### Fermi velocity and volume per atom for crystals that contain gallium

For 6 crystals that contain gallium, I calculated the Fermi velocity and volume per atom with r2SCAN+D4, using VASP. The values are collected below. The mean atomic mass follows from the formula alone and was not calculated.

| crystal | mean atomic mass (u) | mean Fermi velocity (×10⁵ m/s) | volume per atom (Å³) |
|---|---|---|---|
| GaTe (rock salt) | 98.66 | 11.93 | 24.732 |
| Ga2Au (antifluorite) | 112.14 | 11.65 | 18.663 |
| GaSe (rock salt) | 74.35 | 9.97 | 20.194 |
| GaS (rock salt) | 50.89 | 8.91 | 17.479 |
| Ga2SbN (P-4m2) | 68.80 | 6.25 | 18.667 |
| Ca3Ga (Fm-3m) | 47.49 | 3.90 | 29.984 |

On the whole, the mean atomic mass follows the Fermi velocity: where the Fermi velocity is higher, the mean atomic mass is usually higher too. An exception is GaTe: its Fermi velocity (11.93 ×10⁵ m/s) is higher than that of Ga2Au (11.65 ×10⁵ m/s), yet its mean atomic mass (98.66 u) is lower than that of Ga2Au (112.14 u).